Surface energy, density of states near the Fermi level and work function for films that contain arsenic

The surface energy, density of states near the Fermi level and work function of 11 films that contain arsenic were calculated with PBEsol in SIESTA 5.4.2 and are listed below.

```
crystal          crystal structure    film  surface energy (J/m²)  DOS within 0.2 eV of the Fermi level (states/eV per atom)  work function (eV)
VCrAs2(010)                 Pmc2_1  12.3 Å                   2.54                                                       0.71               3.128
ScTaGa2As2(110)               F222   4.4 Å                   0.96                                                       0.44               4.135
MnAs(100)                     Pnma   5.4 Å                   2.03                                                       0.68               4.613
SrCo2As2(101)               I4/mmm   3.7 Å                   1.23                                                       0.86               4.322
RbFe2As2(101)               I4/mmm   7.2 Å                   0.99                                                       0.81               3.525
BaRh2As2(101)               I4/mmm   3.8 Å                   1.18                                                       1.19               4.130
GaNi2As(100)                Pmn2_1   3.4 Å                   1.45                                                       0.83               4.495
SrRu2As2(100)               I4/mmm   6.3 Å                   1.65                                                       0.70               3.635
HfGaNi2As(100)                I4mm   3.8 Å                   1.72                                                       0.60               3.864
YCuAsP(100)                 P4/nmm   3.8 Å                   1.38                                                       0.34               4.151
Ni2SbAs(11-20)               P-6m2   7.5 Å                   1.28                                                       0.60               4.634
```

No clear link between density of states near the Fermi level and work function is visible here.